Films that contain copper: work function and density of states near the Fermi level

The table lists the work function and density of states near the Fermi level of 12 films that contain copper. All values were calculated with PBE+D3(BJ) in CP2K 2026.2. The crystal structures were relaxed with PBEsol beforehand.

| crystal | crystal structure | film | work function (eV) | DOS within 0.2 eV of the Fermi level (states/eV per atom) |
|---|---|---|---|---|
| LaCu2(10-11) | P6/mmm | 10.5 Å | 2.553 | 0.78 |
| LuInCu2(110) | Heusler | 4.6 Å | 3.545 | 0.50 |
| MgCuBi(110) | half-Heusler | 11.2 Å | 4.110 | 0.21 |
| Al3Cu2(010) | C2/m | 13.1 Å | 4.145 | 0.34 |
| Cu2AgAuSn2(100) | I4mm | 4.1 Å | 4.275 | 0.43 |
| BaCu2As2(101) | I4/mmm | 11.8 Å | 4.377 | 0.44 |
| CuAu5Sn6(10-10) | P-3m1 | 11.2 Å | 4.381 | 0.49 |
| Al5Cu3Ag2(010) | C2/m | 6.2 Å | 4.594 | 0.37 |
| Cu3Sn(100) | Pmmn | 6.4 Å | 4.614 | 0.39 |
| CuAsS(010) | Pnma | 7.5 Å | 5.027 | 0.31 |
| ZnCuSe2(11-20) | R3m | 3.9 Å | 5.702 | 0.82 |
| CuAgO4(110) | Imma | 8.1 Å | 7.001 | 0.89 |

We find no clear link between work function and density of states near the Fermi level in these crystals. The highest density of states near the Fermi level in the table belongs to CuAgO4(110) (0.89 states/eV per atom). The lowest density of states near the Fermi level belongs to MgCuBi(110) (0.21 states/eV per atom).